Below are 12 point defects in crystals that contain zinc. Their maximum atomic spin moment, gap between filled and empty levels and maximum shift of a host atom were calculated using PBE as implemented in VASP.

```
crystal     crystal structure                                      defect  max. spin moment of an atom (μB)  gap between filled and empty levels (eV)  max. shift of a host atom (Å)
TiZn2O4                P4_122                Ti vacancy, cell of 27 atoms                              0.58                                       0.0                           0.41
Zn2Al3InO8                 Cm  Al vacancy (site 1 of 3), cell of 27 atoms                              0.45                                       0.0                           0.42
ZnCdGe2O6                  R3  Ge vacancy (site 1 of 2), cell of 39 atoms                              0.45                                       0.0                           0.56
ZnAl2O4                spinel                Al vacancy, cell of 27 atoms                              0.37                                       0.0                           0.21
ZnIn2O4                spinel                In vacancy, cell of 27 atoms                              0.37                                       0.0                           0.22
Mg3ZnF8                  Pmmm  Mg vacancy (site 3 of 3), cell of 35 atoms                              0.34                                       0.0                           0.20
ZnBe3O4                  Amm2  Be vacancy (site 2 of 2), cell of 31 atoms                              0.28                                       0.0                           0.35
Mg3ZnO4                  R-3m  Mg vacancy (site 1 of 2), cell of 31 atoms                              0.25                                       0.0                           0.16
MgZn3O4                 P-43m                Zn vacancy, cell of 31 atoms                              0.24                                       0.0                           0.23
Zn2GeSnO6                  R3         Zn-on-Sn antisite, cell of 40 atoms                              0.16                                       0.0                           0.32
Zn2SiGeN4                  Pc   N vacancy (site 2 of 4), cell of 31 atoms                              0.14                                       0.2                           0.17
MgZnSe2                  R-3m                Zn vacancy, cell of 27 atoms                              0.00                                       0.0                           0.13
```

Of these crystals, the Ge vacancy in ZnCdGe2O6 has the largest maximum shift of a host atom, at 0.56 Å, whilst the Zn vacancy in MgZnSe2 has the smallest maximum shift of a host atom, at 0.13 Å. On the whole, the maximum shift of a host atom is larger where the maximum atomic spin moment is larger. One exception is the Mg vacancy in Mg3ZnF8, whose maximum atomic spin moment of 0.34 μB is larger than the 0.16 μB of the Zn-on-Sn antisite in Zn2GeSnO6, whilst its maximum shift of a host atom, 0.20 Å, is smaller than 0.32 Å.